The table lists volume per atom and density for 8 crystals that contain chromium, calculated with PBEsol in Quantum ESPRESSO. The column of mean atomic mass follows directly from each formula.

```
crystal,volume per atom (Å³),density (g/cm³),mean atomic mass (u)
MgCr4NiO8 (F-43m),10.170,4.89,29.9
Ti3CrN4 (Pm-3m),9.100,5.74,31.5
CrCl2 (Pnn2),21.502,3.16,41.0
CrNi2S4 (spinel),14.639,4.82,42.5
Cr3CuC (Pm-3m),10.742,7.16,46.3
La2VCrO6 (R-3),11.637,6.80,47.7
Cr2HgS4 (spinel),18.762,5.47,61.8
CrAgTe2 (P-3m1),22.891,7.53,103.8
```

By and large, the crystals with the larger volume per atom are also those with the higher mean atomic mass. Against this tendency, the volume per atom of CrCl2 exceeds that of La2VCrO6 (21.502 Å³ against 11.637 Å³), while its mean atomic mass is lower: 41.0 u against 47.7 u. Of all entries, CrAgTe2 has the largest volume per atom (22.891 Å³) and Ti3CrN4 the smallest (9.100 Å³).